### Calculated mean nearest-neighbour distance and surface energy for films that contain nickel

Let's start with the table. It holds the mean nearest-neighbour distance and surface energy of 8 films that contain nickel, all computed with PET-OMat-S in UPET.

```json
[
  {"crystal": "NiCu(11-20)", "crystal structure": "R-3m", "film": "4.9 Å", "mean nearest-neighbour distance (Å)": 2.42, "surface energy (J/m²)": 2.157},
  {"crystal": "Zr2Ni(101)", "crystal structure": "I4/mcm", "film": "6.0 Å", "mean nearest-neighbour distance (Å)": 2.60, "surface energy (J/m²)": 1.639},
  {"crystal": "FeNi(101)", "crystal structure": "P4/mmm", "film": "8.1 Å", "mean nearest-neighbour distance (Å)": 2.48, "surface energy (J/m²)": 2.148},
  {"crystal": "FeCoNi(100)", "crystal structure": "I4mm", "film": "4.9 Å", "mean nearest-neighbour distance (Å)": 2.39, "surface energy (J/m²)": 2.400},
  {"crystal": "Ni3Pd2(100)", "crystal structure": "C2/m", "film": "3.7 Å", "mean nearest-neighbour distance (Å)": 2.49, "surface energy (J/m²)": 1.851},
  {"crystal": "MnNi4(110)", "crystal structure": "I4/mmm", "film": "6.9 Å", "mean nearest-neighbour distance (Å)": 2.46, "surface energy (J/m²)": 2.204},
  {"crystal": "Ni2SiGe(110)", "crystal structure": "Pmm2", "film": "6.8 Å", "mean nearest-neighbour distance (Å)": 2.35, "surface energy (J/m²)": 0.790},
  {"crystal": "NiPdGe2(100)", "crystal structure": "Pmn2_1", "film": "3.5 Å", "mean nearest-neighbour distance (Å)": 2.45, "surface energy (J/m²)": 0.925}
]
```

In this table there is no clear connection between the mean nearest-neighbour distance and the surface energy. The surface energy is highest for FeCoNi(100) (2.400 J/m²) and lowest for Ni2SiGe(110) (0.790 J/m²).